## Palladium-doped crystals that contain ruthenium: change in volume per atom, density of states near the Fermi level and distance to the site's neighbours

7 palladium-doped crystals that contain ruthenium listed. Their change in volume per atom, density of states near the Fermi level and distance to the site's neighbours were calculated with r2SCAN, run in the unnamed plane-wave code.

```
crystal  crystal structure                      defect  change in volume (%)  DOS within 0.4 eV of the Fermi level (states/eV per atom)  mean distance to neighbours (Å)
Pt3Ru2                R-3m  Pd-doped, cell of 35 atoms                 −0.13                                                       1.02                             2.79
AlRu             CsCl type  Pd-doped, cell of 32 atoms                  0.65                                                       0.76                             2.60
PtRu2                 Immm  Pd-doped, cell of 27 atoms                  0.28                                                       0.88                             2.74
RuO2              P4_2/mnm  Pd-doped, cell of 24 atoms                  0.60                                                       0.52                             2.04
RuB2                  Pmmn  Pd-doped, cell of 48 atoms                  0.51                                                       0.26                             2.23
ZrRu             CsCl type  Pd-doped, cell of 32 atoms                  0.46                                                       0.39                             2.85
Ru                     fcc  Pd-doped, cell of 27 atoms                  0.33                                                       1.01                             2.72
```

- Crystals with a larger change in volume per atom mostly have a smaller distance to the site's neighbours. Not without exceptions.
- Compare Pd-doped ZrRu and Pd-doped PtRu2. Pd-doped ZrRu has the larger change in volume per atom, 0.46 % against 0.28 %. But its distance to the site's neighbours is larger, 2.85 Å against 2.74 Å.
- Pd-doped AlRu has the largest change in volume per atom in the table, 0.65 %. Pd-doped Pt3Ru2 has the smallest, −0.13 %.